Point defects in crystals that contain vanadium compared by change in volume per atom and distance to the site's neighbours

Here we turn to 14 point defects in crystals that contain vanadium. Their change in volume per atom and distance to the site's neighbours, as calculated with PET-OMat-S+D3(BJ) in UPET 0.3.1, are listed in the table that follows.

```
crystal    crystal structure                                                                defect  change in volume (%)  mean distance to neighbours (Å)
V2O5                    Pmmn                                                                  5% N                  −1.1                            1.619
Nb3VC2                  P3m1                                                               12.5% N                  −0.3                            2.174
NbVO5                     Cm                                            Hf-doped, cell of 28 atoms                  −0.2                            2.011
LiVF3                    R3c                                                              12.5% Ti                   0.1                            2.096
YVO4                I4_1/amd                                                              16.7% Cd                   0.3                            2.437
TaVO5                 P2_1/m                                                                 10% N                   1.1                            2.001
LaVO4               I4_1/amd                                                               12.5% N                   1.4                            1.796
BiVO4                 I4_1/a                                                               3.12% S                   2.1                            2.247
HfTi2VO8                  P2                                            La-doped, cell of 48 atoms                   2.3                            2.361
NbVZnCdO7                 P1                                            Bi-doped, cell of 44 atoms                   2.3                            2.351
V2SiS2N2               P-6m2  Se-doped, −2.4% biaxial strain in the (0001) plane, cell of 28 atoms                   2.6                            2.125
VAlC2                 P6_3mc                                            Pb-doped, cell of 32 atoms                   2.8                            2.219
Na3VO4                 I-42m                                            Zr-doped, cell of 32 atoms                   3.0                            1.966
Mg3VN3                  Cmcm                                             S-doped, cell of 28 atoms                   4.5                            2.172
```

In this table, the change in volume per atom and the distance to the site's neighbours show no clear relation to each other. In the table, YVO4 with 16.7% Cd has the largest distance to the site's neighbours and V2O5 with 5% N the smallest, with values of 2.437 Å and 1.619 Å respectively.